## Crystals that contain silicon: density of states near the Fermi level and mean nearest-neighbour distance

We calculate the density of states near the Fermi level and mean nearest-neighbour distance of 20 crystals that contain silicon with PBE, using GPAW 26.7.0, and collect the results in the table below.

\begin{tabular}{lrrr}
\hline
crystal & structure & DOS within 0.2 eV of the Fermi level (states/eV per atom) & mean nearest-neighbour distance (Å) \\
\hline
NbSi2C3 & Imm2 & 0.42 & 1.9384 \\
Al3SiB5 & Amm2 & 0.18 & 1.9727 \\
Ti2SiC & Pmmn & 0.40 & 2.1898 \\
NiPd5Si2Ge & Amm2 & 0.23 & 2.4322 \\
Si2Sn & Imma & 0.13 & 2.4535 \\
PdPt3Si3Ge & Pm & 0.25 & 2.4607 \\
TiTaSi2 & P2\_1/m & 0.53 & 2.4999 \\
Ta2PtWSi4 & Pm & 0.59 & 2.5071 \\
VWSi2 & Pmm2 & 0.66 & 2.5207 \\
HfNbSi4 & Amm2 & 0.47 & 2.5539 \\
ZrCuSi2 & P4/nmm & 0.41 & 2.5586 \\
Li2CdSiGe2 & R3m & 0.24 & 2.5731 \\
Pd4SiGe & P-6m2 & 0.51 & 2.5734 \\
MnRh2Si & Heusler & 0.50 & 2.5987 \\
RuWSi2 & Heusler & 0.89 & 2.6017 \\
SrZrSi2Ge2 & Imm2 & 0.37 & 2.6108 \\
Ta2VSi6 & Fmmm & 0.34 & 2.6305 \\
Ca3SiGe5 & R3 & 0.13 & 2.6928 \\
LaAlAu3Si & P2/m & 0.39 & 2.7901 \\
BaScSiGe & Amm2 & 0.78 & 2.7960 \\
\hline
\end{tabular}

The density of states near the Fermi level and the mean nearest-neighbour distance show no clear relation in this table.